Minimum direct gap, electron affinity and ionisation energy in a set of films that contain oxygen

Here we have calculated the minimum direct gap, electron affinity and ionisation energy for 11 films that contain oxygen, using PBE as the method and CP2K 2026.2 as the program, and collected the results in a table. Before these calculations, the crystal structures had already been relaxed with a different method, PBEsol.

| crystal | crystal structure | film | minimum direct gap (eV) | electron affinity (eV) | ionisation energy (eV) |
|---|---|---|---|---|---|
| LaY3O6(010) | Cm | 5.5 Å | 2.50 | 1.36 | 3.8 |
| MgHf2O5(001) | Cmcm | 15.5 Å | 4.03 | 1.64 | 5.4 |
| Ti2N2O(110) | Cmc2_1 | 5.1 Å | 2.27 | 2.56 | 4.8 |
| SrTiO3(100) | I4/mcm | 8.2 Å | 2.49 | 3.64 | 6.1 |
| AlGaCu2O4(001) | Pnnm | 5.8 Å | 0.99 | 3.78 | 4.8 |
| ScInO3(001) | C2/m | 6.6 Å | 2.96 | 3.81 | 6.5 |
| Ga2O3(0001) | R-3c | 11.2 Å | 2.83 | 4.15 | 7.0 |
| ZrSiO4(110) | F-43m | 5.8 Å | 1.09 | 4.19 | 5.3 |
| SiO2(100) | rutile | 10.5 Å | 4.69 | 4.27 | 9.0 |
| V2CdO6(010) | C2/m | 3.5 Å | 2.54 | 5.14 | 7.6 |
| TiO2(100) | rutile | 9.2 Å | 2.36 | 5.31 | 7.7 |

- There is a clear trend between the electron affinity and the ionisation energy. On the whole, the crystals with a larger electron affinity also show a higher ionisation energy.
- We should not expect the rule to hold for every pair. For AlGaCu2O4(001) and MgHf2O5(001), the electron affinity values are 3.78 eV and 1.64 eV, so AlGaCu2O4(001) has the larger one, but the ionisation energy values are 4.8 eV and 5.4 eV, and the ionisation energy of AlGaCu2O4(001) is lower.
- If we sort the table by ionisation energy, SiO2(100) comes out on top with 9.0 eV, and LaY3O6(010) sits at the bottom with 3.8 eV.